In ABINIT, with PBE, the band gaps were calculated for 6 crystals that contain phosphorus, and the table reports the results. Structures used here come from an earlier relaxation with LDA. Unlike the other columns, the mean atomic mass comes from the formula rather than from the calculations.

| crystal | band gap (eV) | mean atomic mass (u) |
|---|---|---|
| In3SbAsP (Imm2) | 0.0 | 95 |
| Ga3SbAsP (Imm2) | 0.5 | 73 |
| Al3SbAsP (Imm2) | 1.1 | 51 |
| B3SbAsP (Imm2) | 0.5 | 43 |
| AlP (wurtzite) | 1.9 | 29 |
| GaPO4 (C222_1) | 4.8 | 27 |

- The band gap ranges from 0.0 eV for In3SbAsP to 4.8 eV for GaPO4.
- Where the mean atomic mass is higher, the band gap is usually smaller.
- An exception is Al3SbAsP against B3SbAsP: Al3SbAsP has the higher mean atomic mass of the two (51 u against 43 u), yet its band gap of 1.1 eV is larger than that of B3SbAsP (0.5 eV).